Worked example with films that contain bismuth: surface energy and work function

Here we look at 12 films that contain bismuth. For each one, the table gives the surface energy and work function as calculated with PBE using GPAW 26.7.0.

<table>
<tr><th>crystal</th><th>crystal structure</th><th>film</th><th>surface energy (J/m²)</th><th>work function (eV)</th></tr>
<tr><td>TlBi(110)</td><td>zinc blende</td><td>9.9 Å</td><td>0.183</td><td>4.21</td></tr>
<tr><td>TlBi2(11-20)</td><td>P6/mmm</td><td>14.4 Å</td><td>0.199</td><td>3.88</td></tr>
<tr><td>Sn3Bi2(0001)</td><td>P-3m1</td><td>14.0 Å</td><td>0.232</td><td>3.81</td></tr>
<tr><td>TaNbBi2(010)</td><td>Imm2</td><td>7.8 Å</td><td>0.318</td><td>3.92</td></tr>
<tr><td>ZnSnBi2(11-20)</td><td>R3m</td><td>7.0 Å</td><td>0.333</td><td>4.44</td></tr>
<tr><td>GaBi(110)</td><td>zinc blende</td><td>11.4 Å</td><td>0.334</td><td>4.12</td></tr>
<tr><td>Au3Bi(001)</td><td>Pmmn</td><td>12.3 Å</td><td>0.334</td><td>4.12</td></tr>
<tr><td>InBi(100)</td><td>P4/nmm</td><td>19.9 Å</td><td>0.418</td><td>3.97</td></tr>
<tr><td>CaMnBi2(100)</td><td>P4/nmm</td><td>9.1 Å</td><td>0.459</td><td>3.65</td></tr>
<tr><td>VAlBi(0001)</td><td>P3_112</td><td>4.8 Å</td><td>0.487</td><td>3.93</td></tr>
<tr><td>PtBi2(10-10)</td><td>P31m</td><td>17.3 Å</td><td>0.654</td><td>4.15</td></tr>
<tr><td>RhBi(10-10)</td><td>NiAs type</td><td>14.5 Å</td><td>0.742</td><td>4.27</td></tr>
</table>

In this set of crystals, the work function does not tell us much about the surface energy. The two show no clear connection. Compare Au3Bi(001) and PtBi2(10-10): their work function is nearly the same (4.12 eV and 4.15 eV), but their surface energy differs clearly (0.334 J/m² and 0.654 J/m²).